### Computed values of Young's modulus, volume per atom, bulk modulus and density for crystals of space group P-3m1

For 12 crystals of space group P-3m1, the Young's modulus, volume per atom, bulk modulus and density given below were calculated with MACE-MPA-0, using MACE.

| crystal | Young's modulus (GPa) | volume per atom (Å³) | bulk modulus (GPa) | density (g/cm³) |
|---|---|---|---|---|
| LuScO3 | 108 | 11.94 | 161 | 7.45 |
| TiNbN2 | 411 | 10.39 | 332 | 6.74 |
| Gd2O3 | 95 | 14.43 | 139 | 8.34 |
| LuScAl2O6 | 249 | 10.97 | 183 | 5.60 |
| In2AgAu2 | 35 | 22.07 | 64 | 11.01 |
| CoCuPd | 177 | 13.09 | 165 | 9.68 |
| Ti3SbO2 | 64 | 12.68 | 181 | 6.49 |
| Na3Ta2NbO9 | 256 | 12.72 | 184 | 5.81 |
| TiVMo6N8 | 450 | 9.84 | 379 | 8.29 |
| Fe3Co4Ni2Si3 | 139 | 11.16 | 214 | 7.50 |
| HfTaMoC3 | 483 | 11.30 | 330 | 12.04 |
| CrMoC2 | 503 | 9.48 | 401 | 7.53 |

The volume per atom tends to fall as the bulk modulus rises across the table. Contrary to this tendency, the volume per atom of Na3Ta2NbO9 (12.72 Å³) is larger than that of LuScO3 (11.94 Å³), even though the bulk modulus of Na3Ta2NbO9 (184 GPa) is higher than that of LuScO3 (161 GPa). Some of the crystals considered exist only on paper, and calculations of this type do not show whether all of them can be produced.